Densities of states near the Fermi level of crystals of three elements

For 11 crystals of three elements, the densities of states near the Fermi level shown below come from calculations with PBE+U, run in VASP 6.6.1. The atoms sit where a prior relaxation with PBEsol placed them. Mean atomic mass comes straight from the formula rather than from the calculations.

```
crystal            mean atomic mass (u)  DOS within 0.2 eV of the Fermi level (states/eV per atom)
CaCdO2 (P4/mmm)                      46                                                       0.09
CaCuO2 (P4/mmm)                      34                                                       0.17
TiIn3O6 (R3)                         49                                                       0.25
TiNbO4 (P4/mmm)                      34                                                       0.48
BaHf3O6 (P4/mmm)                     77                                                       0.50
BaZr3O6 (P4/mmm)                     51                                                       0.53
HoOs2Sn2 (I4/mmm)                   157                                                       0.77
ZrNbMo2 (P2/m)                       94                                                       1.07
La6InAg (P-6m2)                     132                                                       1.22
Ca6InAg (P-6m2)                      58                                                       1.24
Ba6InAg (P-6m2)                     131                                                       1.42
```

Where the mean atomic mass is higher, the density of states near the Fermi level is mostly higher too. Not every pair fits. With a mean atomic mass of 157 u, HoOs2Sn2 is ahead of Ca6InAg at 58 u, but its density of states near the Fermi level of 0.77 states/eV per atom is lower than the 1.24 states/eV per atom of Ca6InAg. Looking at density of states near the Fermi level alone, Ba6InAg leads with 1.42 states/eV per atom, and CaCdO2 trails with 0.09 states/eV per atom.